We calculated the change in volume per atom and distance to the site's neighbours of 14 point defects in crystals that contain oxygen with PET-OMat-S+D3(BJ) in UPET 0.3.1, and the table collects the results.

```json
[
  {"crystal": "BaSnO3", "crystal structure": "cubic perovskite", "defect": "Sr-doped, cell of 40 atoms", "change in volume (%)": -0.7, "mean distance to neighbours (Å)": 2.902},
  {"crystal": "Al3GaO6", "crystal structure": "R3", "defect": "Pb-doped, cell of 40 atoms", "change in volume (%)": 3.4, "mean distance to neighbours (Å)": 2.269},
  {"crystal": "ZrO2", "crystal structure": "P4_2/nmc", "defect": "Ni-doped, cell of 24 atoms", "change in volume (%)": -1.8, "mean distance to neighbours (Å)": 1.901},
  {"crystal": "InBrO", "crystal structure": "Pmmn", "defect": "25% S", "change in volume (%)": -1.9, "mean distance to neighbours (Å)": 2.567},
  {"crystal": "Sr2CrClO4", "crystal structure": "Pbcm", "defect": "Br-doped, cell of 32 atoms", "change in volume (%)": 0.1, "mean distance to neighbours (Å)": 3.507},
  {"crystal": "V2O5", "crystal structure": "Pmmn", "defect": "25% Sn", "change in volume (%)": 2.0, "mean distance to neighbours (Å)": 2.013},
  {"crystal": "CsLiTeO4", "crystal structure": "I-4", "defect": "V-doped, cell of 28 atoms", "change in volume (%)": -0.2, "mean distance to neighbours (Å)": 1.743},
  {"crystal": "SnO", "crystal structure": "Pmn2_1", "defect": "25% F, −0.5% biaxial strain in the (010) plane", "change in volume (%)": -2.1, "mean distance to neighbours (Å)": 2.401},
  {"crystal": "Sc3InO6", "crystal structure": "Cm", "defect": "11.1% Zn", "change in volume (%)": -0.2, "mean distance to neighbours (Å)": 2.212},
  {"crystal": "Bi2SeO2", "crystal structure": "I4/mmm", "defect": "F-doped, cell of 25 atoms", "change in volume (%)": 1.0, "mean distance to neighbours (Å)": 2.482},
  {"crystal": "SrTiO3", "crystal structure": "cubic perovskite", "defect": "12.5% Ce", "change in volume (%)": 0.0, "mean distance to neighbours (Å)": 2.715},
  {"crystal": "MgZnO2", "crystal structure": "P3m1", "defect": "12.5% Ga", "change in volume (%)": 0.7, "mean distance to neighbours (Å)": 1.906},
  {"crystal": "AlClO", "crystal structure": "Pmmn", "defect": "N-doped, cell of 24 atoms", "change in volume (%)": 2.2, "mean distance to neighbours (Å)": 1.900},
  {"crystal": "CaMoO4", "crystal structure": "I4_1/a", "defect": "Ta-doped, cell of 48 atoms", "change in volume (%)": 0.0, "mean distance to neighbours (Å)": 1.876}
]
```

In this table, the change in volume per atom and the distance to the site's neighbours show no clear relation.